## Crystals that contain carbon and their calculated density of states near the Fermi level, maximum atomic spin moment and degree of spin polarisation near the Fermi level

For 16 crystals that contain carbon, I calculated the density of states near the Fermi level, maximum atomic spin moment and degree of spin polarisation near the Fermi level with PBEsol, using the unnamed plane-wave code. The values are collected below.

```
crystal      structure  DOS within 0.2 eV of the Fermi level (states/eV per atom)  max. spin moment of an atom (μB)  degree of spin polarisation (%)
Gd4BiSbC4       P4/mmm                                                      0.365                              6.83                             5.81
Mn6AlAuC2       P4/mmm                                                      0.666                              2.61                             8.65
Mn6AlAgC2       P4/mmm                                                      0.665                              2.59                            13.37
Mn3In2Re3C2       Pmmm                                                      0.828                              2.29                             0.37
Mn6AlCuC2       P4/mmm                                                      0.745                              2.24                            17.65
Fe6Ge2C          P-62m                                                      0.762                              2.19                            59.28
Mn3In2Re3C2       P4mm                                                      0.953                              1.96                             2.55
Hf2Nb2CrC5         R3m                                                      0.429                              1.44                            22.86
ScFeBC            P4mm                                                      0.600                              1.39                            49.76
Nb2VC         P6_3/mmc                                                      0.899                              1.17                             4.47
Fe3C2F           P-4m2                                                      0.602                              1.13                             4.61
ScMnBC            P4mm                                                      0.693                              1.04                            15.27
ZrFeBC            P4mm                                                      0.448                              0.98                            56.21
TiCo6AgC2       P4/mmm                                                      0.764                              0.87                            51.67
V3C2F            P-4m2                                                      0.875                              0.42                            15.34
Ta2Cr3CN4         Amm2                                                      0.451                              0.22                             0.48
```

In this set of crystals, the maximum atomic spin moment and the degree of spin polarisation near the Fermi level do not appear to be related in any clear way.